Table of effective electron mass and band gap for crystals of space group C2 that contain arsenic

What follows is a table of effective electron mass and band gap for 15 crystals of space group C2 that contain arsenic, computed with VASP at the PBE level. The mean atomic mass listed here follows from the formula and is therefore independent of the calculations.

```
crystal       mean atomic mass (u)  electron mass (mₑ)  band gap (eV)
Al3As2PO12                   25.21                0.65            4.1
Al3SbAs2O12                  30.25                0.68            3.1
Al3BiAs2O12                  35.10                1.31            1.8
Al2AsP                       39.96                0.32            1.4
Mg2Ge2AsP3                   45.21                0.14            1.3
Al2Ga4As3P2N                 52.80                0.07            0.5
Ga6AsP5                      54.01                0.09            1.3
Bi2AsPO8                     54.32                0.88            3.4
Au2BiAsO8                    67.15                1.52            1.1
Al3In2As5                    68.52                0.06            0.8
Al2Ga3InAs6                  68.96                0.04            0.5
AlIn7As2P6                   72.90                0.04            0.4
Cs2BiAsO4                    76.71                0.89            2.3
Al2Ga2Sb3As                  79.20                0.03            0.3
In2HgAs2Br2                 105.70                0.29            1.3
```

A larger band gap mostly goes together with a larger effective electron mass in this set, with some exceptions. Set against Au2BiAsO8, Al3As2PO12 breaks the pattern: with 4.1 eV its band gap is larger than the 1.1 eV of Au2BiAsO8, but with 0.65 mₑ its effective electron mass is smaller than the 1.52 mₑ of Au2BiAsO8.